# Table of density, mean nearest-neighbour distance and band gap for crystals that contain bromine

AM05 calculations in Quantum ESPRESSO give the density, mean nearest-neighbour distance and band gap shown below for 8 crystals that contain bromine. Band gaps from AM05 tend to fall below measured ones.

```
crystal           structure  density (g/cm³)  mean nearest-neighbour distance (Å)  band gap (eV)
Ca2AuBrO2              R-3m            5.459                                 2.27          2.894
AgBr              rock salt            6.697                                 2.86          0.541
Ag2IBr               P4/mmm            6.918                                 2.91          0.295
CsGeBr3    cubic perovskite            4.396                                 2.99          0.481
CsCaBr3    cubic perovskite            3.677                                 3.09          4.479
CsPbBr3    cubic perovskite            4.585                                 3.22          1.642
CsRbBr2              P4/mmm            4.072                                 3.69          4.084
CsBr              CsCl type            4.338                                 3.75          4.380
```

Where the band gap is larger, the density is usually lower. This does not hold for Ca2AuBrO2 and CsGeBr3. Although Ca2AuBrO2 has the larger band gap (2.894 eV against 0.481 eV), its density of 5.459 g/cm³ is higher than the 4.396 g/cm³ of CsGeBr3. The band gap spans from 0.295 eV for Ag2IBr to 4.479 eV for CsCaBr3. The 5 crystals that contain caesium have a mean band gap of 3.013 eV, the others one of 1.243 eV.